## Calculated distance to the site's neighbours and change in volume per atom for point defects in crystals that contain sulfur

This update covers 10 point defects in crystals that contain sulfur, with the distance to the site's neighbours and change in volume per atom of each calculated with PBE in VASP.

| crystal | crystal structure | defect | mean distance to neighbours (Å) | change in volume (%) |
|---|---|---|---|---|
| Ni3Sn2S2 | R-3m | 12.5% P | 2.193 | -0.800 |
| ZnCdSeS | P3m1 | 12.5% In | 2.657 | 2.642 |
| ZnCd5Se5S | Pm | 20% Al | 2.497 | -1.324 |
| Cd5Te2Se2S | R3m | 16.7% Sb | 2.775 | -0.300 |
| EuS | rock salt | 25% Sb | 3.021 | 10.987 |
| TeS3 | Im-3m | I-doped, cell of 32 atoms | 2.971 | 1.714 |
| Ta2Ag2Te3S3 | Amm2 | Zn-doped, cell of 30 atoms | 2.467 | -0.530 |
| LiYS2 | R-3m | 14.3% Ti | 2.551 | -2.525 |
| Zn2HgSeS2 | P3m1 | 16.7% Al | 2.393 | -0.524 |
| Cd2HgSeS2 | P3m1 | 12.5% In | 2.606 | 1.343 |

At the top end of the change in volume per atom column is EuS with 25% Sb (10.987 %), and at the bottom end is LiYS2 with 14.3% Ti (-2.525 %). As a rough rule here, the larger the change in volume per atom, the larger the distance to the site's neighbours. The trend does not hold for Zn2HgSeS2 with 16.7% Al compared with LiYS2 with 14.3% Ti. With -0.524 % against -2.525 %, Zn2HgSeS2 with 16.7% Al has the larger change in volume per atom, but its distance to the site's neighbours of 2.393 Å is smaller than that of LiYS2 with 14.3% Ti, which is 2.551 Å.